# Computed work function and density of states near the Fermi level of films with (010) faces

Calculations with PW91 in SIESTA 5.4.2 give the work function and density of states near the Fermi level of 7 films with (010) faces. The table collects the results. The structures used here come from an earlier relaxation with PBE.

```
crystal,crystal structure,film,work function (eV),DOS within 0.2 eV of the Fermi level (states/eV per atom)
Al3Co2Ag2(010),Cm,7.1 Å,3.97,1.052
Zr2SiGe(010),P2_1/m,5.8 Å,3.49,0.411
TiNb3O8(010),Cmmm,6.9 Å,4.11,0.691
Hf5NbC6(010),C2/m,14.7 Å,2.97,0.292
VNiPt(010),Imm2,11.0 Å,4.29,1.248
TiSi(010),Pnma,3.6 Å,4.08,0.853
TaMo4(010),Fmmm,4.5 Å,4.28,1.059
```

The density of states near the Fermi level spans a range from 0.292 states/eV per atom for Hf5NbC6(010) to 1.248 states/eV per atom for VNiPt(010). Crystals with a higher density of states near the Fermi level tend to have a larger work function as well. The rule is not strict. Not every pair follows this. Al3Co2Ag2(010) has a density of states near the Fermi level of 1.052 states/eV per atom, and TiNb3O8(010) one of 0.691 states/eV per atom. The work function of Al3Co2Ag2(010) is smaller, however, at 3.97 eV compared with 4.11 eV.